### Computed distance to the site's neighbours and change in volume per atom of point defects in crystals that contain gallium

Tabulated are calculated distance to the site's neighbours and change in volume per atom (MACE-MPA-0, MACE) for 10 point defects in crystals that contain gallium.

| crystal | crystal structure | defect | mean distance to neighbours (Å) | change in volume (%) |
|---|---|---|---|---|
| Ga2Cu | P4/mmm | 12.5% Si | 2.66 | -1.9 |
| GaSb | zinc blende | 6.25% Si | 2.64 | -0.4 |
| Ga7Sb6As | R3m | 5.56% Se | 2.63 | -0.6 |
| GaAs | wurtzite | Sc-doped, cell of 48 atoms | 2.62 | 1.0 |
| AlGa3In2P6 | Cm | 25% Cd | 2.55 | -0.2 |
| Al4Ga2As3P3 | P3m1 | Ge-doped, cell of 48 atoms | 2.43 | -0.2 |
| Ga2AsP | R3m | 7.14% Si | 2.35 | -0.8 |
| AlGaInN3 | P3m1 | Pb-doped, cell of 36 atoms | 2.29 | 3.5 |
| AlGa2N3 | Imm2 | 10% Sn | 2.09 | 2.7 |
| GaF3 | R-3c | Fe-doped, cell of 32 atoms | 1.96 | 3.4 |

The distance to the site's neighbours is largest for Ga2Cu with 12.5% Si, at 2.66 Å, and smallest for Fe-doped GaF3, at 1.96 Å. Distance to the site's neighbours and change in volume per atom tend to move in opposite directions across the table. One departure: Sc-doped GaAs exceeds Ga2AsP with 7.14% Si in distance to the site's neighbours (2.62 Å against 2.35 Å), while its change in volume per atom of 1.0 % is larger than the -0.8 % of Ga2AsP with 7.14% Si.